**A table of defect formation energy, outward shift of the neighbours and maximum shift of a host atom for point defects in crystals that contain carbon**

The values in the table below are the defect formation energy, outward shift of the neighbours and maximum shift of a host atom of 8 point defects in crystals that contain carbon, calculated with PET-MAD-S 1.6 using UPET.

```
crystal,crystal structure,defect,defect formation energy (eV),mean outward shift of neighbours (Å),max. shift of a host atom (Å)
Si2Ge5C,P3m1,"C vacancy, cell of 31 atoms",-0.4,-1.01,1.0
Ta4Nb4CN3,P3m1,"N vacancy (site 2 of 3), cell of 47 atoms",3.1,0.00,0.1
Nb2AlC,P6_3/mmc,"Nb-on-Al antisite, cell of 32 atoms",1.1,0.02,0.1
HfTaNb2C4,P4mm,"Hf-on-Ta antisite, cell of 32 atoms",-0.9,0.04,0.1
ZrTaC2,R-3m,"Zr-on-Ta antisite, cell of 28 atoms",-0.6,0.06,0.1
CaTiB4C4,P4/m,"B-on-C antisite, cell of 40 atoms",0.7,0.07,0.2
GeSn2C,P-4m2,"Sn-on-Ge antisite, cell of 32 atoms",0.7,0.13,0.1
VSiC2,P3m1,"Si vacancy (site 1 of 2), cell of 31 atoms",6.3,0.23,0.2
```

Sorting the table by outward shift of the neighbours does not bring the defect formation energy into any recognisable order. The outward shift of the neighbours ranges from −1.01 Å for the C vacancy in Si2Ge5C up to 0.23 Å for the Si vacancy in VSiC2.